**Table of defect formation energy and maximum gap near the Fermi level for sulfur vacancies**

For 10 sulfur vacancies, the defect formation energy and maximum gap near the Fermi level given below were calculated with PBE using the unnamed plane-wave code.

```json
[
  {"crystal": "CrAl3Cd2S8", "crystal structure": "R-3m", "defect": "S vacancy (next to 3 Al and 1 Cd), cell of 27 atoms", "defect formation energy (eV)": 2.8, "max. gap near the Fermi level (eV)": 0.700},
  {"crystal": "NbReMoS6", "crystal structure": "–", "defect": "S vacancy (next to 1 Mo and 2 Re), sheet, cell of 26 atoms", "defect formation energy (eV)": 2.6, "max. gap near the Fermi level (eV)": 0.458},
  {"crystal": "BiSI", "crystal structure": "Pnma", "defect": "S vacancy, cell of 23 atoms", "defect formation energy (eV)": 1.3, "max. gap near the Fermi level (eV)": 1.559},
  {"crystal": "Zr2Sn2SeS7", "crystal structure": "Cm", "defect": "S vacancy (site 3 of 5), cell of 23 atoms", "defect formation energy (eV)": 0.9, "max. gap near the Fermi level (eV)": 0.507},
  {"crystal": "Zn3CdSeS3", "crystal structure": "Cm", "defect": "S vacancy (site 3 of 3), +1.6% biaxial strain in the (001) plane, cell of 31 atoms", "defect formation energy (eV)": 3.1, "max. gap near the Fermi level (eV)": 1.329},
  {"crystal": "MgZn5S6", "crystal structure": "Cm", "defect": "S vacancy (site 4 of 6), cell of 35 atoms", "defect formation energy (eV)": 3.6, "max. gap near the Fermi level (eV)": 2.133},
  {"crystal": "WS2", "crystal structure": "–", "defect": "S vacancy, sheet, cell of 35 atoms", "defect formation energy (eV)": 1.6, "max. gap near the Fermi level (eV)": 1.291},
  {"crystal": "KCrP2S7", "crystal structure": "C2", "defect": "S vacancy (site 4 of 4), cell of 32 atoms", "defect formation energy (eV)": 1.0, "max. gap near the Fermi level (eV)": 1.093},
  {"crystal": "Zn2SeS", "crystal structure": "P-4m2", "defect": "S vacancy, cell of 31 atoms", "defect formation energy (eV)": 3.5, "max. gap near the Fermi level (eV)": 1.776},
  {"crystal": "La4MgS6O", "crystal structure": "P6_3mc", "defect": "S vacancy (3-fold site), cell of 23 atoms", "defect formation energy (eV)": 4.0, "max. gap near the Fermi level (eV)": 1.774}
]
```

The maximum gap near the Fermi level ranges from 0.458 eV for the S vacancy in NbReMoS6 to 2.133 eV for the S vacancy in MgZn5S6. Crystals with a higher defect formation energy generally have a larger maximum gap near the Fermi level. Although the defect formation energy of the S vacancy in CrAl3Cd2S8 is higher than that of the S vacancy in BiSI (2.8 eV against 1.3 eV), its maximum gap near the Fermi level is smaller (0.700 eV against 1.559 eV). The S vacancy in NbReMoS6 and the S vacancy in KCrP2S7 also depart from the tendency: the S vacancy in NbReMoS6 has the higher defect formation energy (2.6 eV against 1.0 eV), yet its maximum gap near the Fermi level is smaller (0.458 eV against 1.093 eV).